**Crystals that contain magnesium: computed band gap and effective hole mass**

Below are the band gap and effective hole mass of 14 crystals that contain magnesium. These were computed, not measured. We used r2SCAN as run in VASP. We did not calculate the mean atomic mass. We read it off the chemical formula.

```
crystal      structure  band gap (eV)  mean atomic mass (u)  hole mass (mₑ)
Mg2CdHg3Te6         C2          0.741                   127            0.18
MgCdHgTe3         C222          1.003                   120            0.23
MgPb2TeSe2      I4/mmm          0.744                   121            0.27
MgGeP2           I-42d          1.735                    40            0.30
Mg3CdTe4         P-43m          2.397                    87            0.40
MgZnTeSe          P3m1          1.003                    74            0.44
MgBeCd2S4         P3m1          2.243                    48            0.57
MgGeN2          Pna2_1          3.325                    31            0.60
Mg4TeS3             Pm          2.651                    40            0.68
Mg5TeSe2S2          Cm          2.338                    47            0.79
Mg3Zn2CdO6        P3m1          1.419                    34            1.28
BaMgZrHfO6         I-4          4.463                    53            1.30
CaMgAsBr          Pmm2          1.474                    55            1.80
MgZnAl4O8           Cm          4.082                    23            3.44
```

A larger band gap generally went with a lower mean atomic mass. This was a tendency, not a strict rule. Compare Mg3CdTe4 with Mg3Zn2CdO6. The band gap of Mg3CdTe4 was 2.397 eV, that of Mg3Zn2CdO6 was 1.419 eV. The mean atomic mass came to 87 u and 34 u. So the mean atomic mass of Mg3CdTe4 was higher, against the tendency. Of all the crystals, BaMgZrHfO6 reached the largest band gap: 4.463 eV. Mg2CdHg3Te6 had the smallest band gap: 0.741 eV.

A calculation of this kind says nothing on whether a crystal can be made. Some of these are known only on paper.